Data brief on crystals of space group P3m1: shear modulus, lattice parameter a, elastic constant C13 and elastic constant C33

This brief covers 6 crystals of space group P3m1. The shear modulus, lattice parameter a, elastic constant C13 and elastic constant C33 in the table come from my MEAM calculations in LAMMPS.

| crystal | shear modulus (GPa) | a (Å) | C13 (GPa) | C33 (GPa) |
|---|---|---|---|---|
| FeCo4Ni3 | 87.4 | 2.4980 | 137.64 | 365.58 |
| FeCo2Ni | 80.8 | 2.5083 | 130.23 | 341.66 |
| Fe2Co7Ni | 83.0 | 2.5087 | 137.60 | 361.58 |
| FeCoNi | 76.3 | 2.5109 | 135.21 | 339.61 |
| Co7Pd3 | 94.6 | 2.6253 | 173.23 | 420.93 |
| FePd | 46.8 | 2.6737 | 117.76 | 227.14 |

Ranking the crystals by elastic constant C33 gives the same ranking as by shear modulus, with no exceptions.